## Density of states near the Fermi level, volume per atom and density of crystals of three elements: calculated values

Each row of the table is one of 8 crystals of three elements. The columns give density of states near the Fermi level, volume per atom and density, calculated with r2SCAN+D3(BJ) and the program GPAW 26.7.0.

```
crystal,structure,DOS within 0.2 eV of the Fermi level (states/eV per atom),volume per atom (Å³),density (g/cm³)
TaTeS,P-6m2,1.00,22.8,8.3
Sr3MgO,Pm-3m,0.70,29.5,3.4
TiPtTe4,P2/m,0.51,26.6,7.8
SnTeSe,P6_3mc,0.50,27.6,6.5
TaPtSe4,P-3m1,0.36,22.1,8.6
TaSnSe4,P-3m1,0.35,24.1,7.1
LiCd2Ge,F-43m,0.35,18.9,6.7
SnTeS,P3m1,0.21,27.2,5.7
```

- For Sr3MgO the volume per atom is 29.5 Å³, the largest value in the table. For LiCd2Ge it is 18.9 Å³, the smallest value.
- Compare any two crystals in the table. In most cases, the one with the higher density has the smaller volume per atom.
- An exception to the trend: TaTeS has a higher density than LiCd2Ge (8.3 g/cm³ against 6.7 g/cm³), but a larger volume per atom (22.8 Å³ against 18.9 Å³).
- Why is TaTeS denser than LiCd2Ge? It is not because its atoms are packed more tightly, since its volume per atom is larger. Its atoms are heavier on average: 113.5 u for TaTeS against 76.1 u for LiCd2Ge. That difference in mass accounts for the higher density.
- We now average the volume per atom over two groups. For the 3 crystals that contain tantalum, the mean is 23.0 Å³. For all others it is 26.0 Å³.